The table lists lattice parameter b, density and shear modulus for 8 crystals of space group Pmmm that contain copper. All values were calculated at the PET-OMAD-S level with UPET 0.3.1.

| crystal | b (Å) | density (g/cm³) | shear modulus (GPa) |
|---|---|---|---|
| Li3Cu3AsN | 4.5981 | 3.187 | 15.2 |
| ZnGaCu | 4.1579 | 7.114 | 34.0 |
| AlGaCu | 4.0597 | 5.576 | 35.8 |
| Ta2AlCu | 4.0241 | 12.162 | 57.6 |
| Al5Cu | 3.8643 | 3.621 | 30.4 |
| Ti2AlCu | 3.8600 | 5.266 | 39.5 |
| TiTaCu2 | 3.7856 | 10.507 | 52.4 |
| Cu3TeC | 3.7828 | 7.395 | 28.4 |

The highest density in the table belongs to Ta2AlCu, at 12.162 g/cm³. The lowest belongs to Li3Cu3AsN, at 3.187 g/cm³. The density tends to follow the shear modulus. Higher values of one mostly come with higher values of the other. Compare Ti2AlCu (shear modulus 39.5 GPa, density 5.266 g/cm³) with Cu3TeC (shear modulus 28.4 GPa, density 7.395 g/cm³). Here the crystal with the higher shear modulus has the lower density.